### Maximum shift of a host atom, maximum gap near the Fermi level and maximum atomic spin moment of barium vacancies in crystals that contain oxygen

The table lists maximum shift of a host atom, maximum gap near the Fermi level and maximum atomic spin moment for 10 barium vacancies in crystals that contain oxygen, all calculated with r2SCAN in the unnamed code.

| crystal | crystal structure | defect | max. shift of a host atom (Å) | max. gap near the Fermi level (eV) | max. spin moment of an atom (μB) |
|---|---|---|---|---|---|
| Ba2LaTaO6 | R-3 | Ba vacancy, cell of 39 atoms | 0.385 | 4.110 | 0.238 |
| BaAl2B2O7 | R32 | Ba vacancy, cell of 47 atoms | 0.134 | 5.218 | 0.163 |
| Ba2MnMoO6 | Fm-3m | Ba vacancy, cell of 29 atoms | 0.282 | 0.681 | 3.898 |
| Ba3ZrSn2O9 | P-3m1 | Ba vacancy (site 2 of 2), cell of 44 atoms | 0.125 | 3.420 | 0.102 |
| Ba2SrTi3O9 | Pm | Ba vacancy (site 1 of 2), cell of 29 atoms | 0.120 | 2.286 | 0.235 |
| BaY2O4 | spinel | Ba vacancy, cell of 27 atoms | 0.128 | 3.478 | 0.471 |
| Ba2CaMoO6 | I4/m | Ba vacancy, cell of 29 atoms | 0.321 | 1.942 | 0.622 |
| Ba2ScTaO6 | P4/mmm | Ba vacancy, cell of 29 atoms | 0.142 | 1.651 | 0.322 |
| Ba2TiPbO6 | P4mm | Ba vacancy, cell of 29 atoms | 0.333 | 1.064 | 0.620 |
| Ba3MgTaNbO9 | P3m1 | Ba vacancy (site 1 of 3), cell of 29 atoms | 0.173 | 3.236 | 0.399 |

On the whole, crystals with a larger maximum gap near the Fermi level have a smaller maximum atomic spin moment, though not without exception. Against the trend, the Ba vacancy in BaY2O4 has a maximum atomic spin moment of 0.471 μB, larger than the 0.235 μB of the Ba vacancy in Ba2SrTi3O9, even though its maximum gap near the Fermi level of 3.478 eV is larger than the 2.286 eV of the Ba vacancy in Ba2SrTi3O9. The Ba vacancy in Ba2LaTaO6 and the Ba vacancy in Ba3ZrSn2O9 likewise break the pattern. Although the maximum gap near the Fermi level of the Ba vacancy in Ba2LaTaO6 is larger (4.110 eV against 3.420 eV), its maximum atomic spin moment is larger (0.238 μB against 0.102 μB). The largest maximum atomic spin moment in the table is that of the Ba vacancy in Ba2MnMoO6 (3.898 μB), the smallest that of the Ba vacancy in Ba3ZrSn2O9 (0.102 μB).